Point defects in crystals that contain lead: change in volume per atom, distance to the site's neighbours and maximum gap near the Fermi level

We collect here the change in volume per atom, distance to the site's neighbours and maximum gap near the Fermi level of 14 point defects in crystals that contain lead. r2SCAN calculations in VASP provide every value.

| crystal | crystal structure | defect | change in volume (%) | mean distance to neighbours (Å) | max. gap near the Fermi level (eV) |
|---|---|---|---|---|---|
| Pb4TeSe2S | Pmmm | As-doped, cell of 32 atoms | −0.24 | 2.996 | 0.3 |
| Pb2SeS | P4/nmm | 12.5% P | −0.88 | 2.934 | 0.4 |
| SnPbTeS | R3m | As-doped, cell of 28 atoms | −1.80 | 3.002 | 0.4 |
| PbSe | rock salt | Cl-doped, cell of 32 atoms | 0.30 | 3.184 | 0.4 |
| PbTe | rock salt | Ir-doped, cell of 32 atoms | −2.33 | 2.770 | 0.4 |
| SnPbTeSe | R3m | 14.3% Cl | 2.24 | 3.227 | 0.6 |
| Sn4Pb2Se3S3 | Pm | 12.5% Sb | −3.24 | 2.927 | 0.6 |
| Pb6Te5Se | P2/m | Sb-doped, cell of 24 atoms | −0.90 | 3.172 | 0.8 |
| PbTiO3 | P4mm | Se-doped, cell of 30 atoms | 0.05 | 2.519 | 1.1 |
| CdPbSe2 | P6_3mc | Sn-doped, cell of 32 atoms | −0.25 | 2.770 | 1.3 |
| Li2GePbS4 | I-42m | Sb-doped, cell of 32 atoms | 2.49 | 2.460 | 1.4 |
| Ba2HfPbO6 | Fm-3m | Ta-doped, cell of 40 atoms | 0.03 | 2.028 | 2.5 |
| ZrTiPb2O6 | I4mm | 16.7% F | 5.45 | 2.317 | 2.9 |
| K2Ge2Pb2O7 | P-3 | Ba-doped, cell of 39 atoms | −1.55 | 2.762 | 3.4 |

The maximum gap near the Fermi level ranges from 0.3 eV for As-doped Pb4TeSe2S to 3.4 eV for Ba-doped K2Ge2Pb2O7. On the whole, the distance to the site's neighbours falls as the maximum gap near the Fermi level rises: where the maximum gap near the Fermi level is larger, the distance to the site's neighbours is mostly smaller. Compare Sb-doped Pb6Te5Se with Ir-doped PbTe: the maximum gap near the Fermi level of Sb-doped Pb6Te5Se, 0.8 eV, exceeds that of Ir-doped PbTe, 0.4 eV, yet the distance to the site's neighbours of Sb-doped Pb6Te5Se, 3.172 Å, is larger than the 2.770 Å of Ir-doped PbTe. Averaged over the 4 crystals that contain oxygen, the maximum gap near the Fermi level comes to 2.5 eV, compared with 0.7 eV for the rest.